Computed values for crystals of three elements: mean nearest-neighbour distance and effective electron mass

The table summarizes PBEsol results from the unnamed code for the mean nearest-neighbour distance and effective electron mass of 9 crystals of three elements.

| crystal | mean nearest-neighbour distance (Å) | electron mass (mₑ) |
|---|---|---|
| LaN3O6 (R3m) | 1.38 | 3.12 |
| CsCN (Amm2) | 1.85 | 0.69 |
| HfSiO4 (P2_1) | 1.72 | 0.66 |
| In2Ge3O6 (I4/mmm) | 2.01 | 0.52 |
| TaNbO5 (I4mm) | 1.90 | 0.39 |
| Na4PbO4 (P-1) | 2.18 | 0.37 |
| Sc3In2N5 (Immm) | 2.24 | 0.29 |
| In4Te5O (Cm) | 2.54 | 0.13 |
| Al4Sb3As (R3m) | 2.58 | 0.10 |

The mean nearest-neighbour distance spans from 1.38 Å for LaN3O6 up to 2.58 Å for Al4Sb3As. Looking down the table, the crystals with a larger effective electron mass mostly show a smaller mean nearest-neighbour distance. Still, there are departures from the trend, such as CsCN and HfSiO4. Here CsCN has the larger effective electron mass, at 0.69 mₑ against 0.66 mₑ, while its mean nearest-neighbour distance is larger, at 1.85 Å against 1.72 Å.